**Table of mean nearest-neighbour distance and elastic constant C11 for crystals that contain lithium**

Each of the 19 crystals that contain lithium in the table was calculated with MACE-MPA-0 in MACE, and the columns give the mean nearest-neighbour distance and elastic constant C11 that came out.

```
crystal        structure  mean nearest-neighbour distance (Å)  C11 (GPa)
LiYTeSe             P3m1                               2.8901       66.9
LiMg2Zn          Heusler                               2.8604       47.4
RbLi6BiO6           R-3m                               2.0912      159.6
LiLaCu4Ge4          P4mm                               2.5735      114.7
LiBiO3               R-3                               2.1258      149.5
K3LiO2             Pn-3m                               2.7020       69.9
LiScIr4O8          F-43m                               2.0578      110.0
Li3NbS4            P-43m                               2.3929       39.4
NaLi3TiSe4         P-43m                               2.5283       43.8
Li2TaSbO6           P4/m                               2.0684      239.2
LiCuOs2O6            R32                               1.9241      333.8
Li4ZnIn2Co           R3m                               2.6976       98.0
LiBiO3              R-3c                               1.9746      180.1
LiC             I4_1/acd                               1.7207       90.3
LiAg2        cubic Laves                               2.9423       64.1
LiZnN       half-Heusler                               2.1245      256.6
Li5BiO             F-43m                               2.1747       51.2
Li2TaAsO6           P4/m                               1.9766      267.3
Li2ZrSiO5         P4/nmm                               1.8217      230.8
```

Sorted from the largest mean nearest-neighbour distance to the smallest mean nearest-neighbour distance, the list starts with LiAg2 at 2.9423 Å and ends with LiC at 1.7207 Å. The elastic constant C11 and the mean nearest-neighbour distance broadly run against each other here. Where the elastic constant C11 is higher, the mean nearest-neighbour distance is mostly smaller. An example that breaks the trend is LiZnN, which has a higher elastic constant C11 than LiC (256.6 GPa and 90.3 GPa) but a mean nearest-neighbour distance that is larger (2.1245 Å and 1.7207 Å).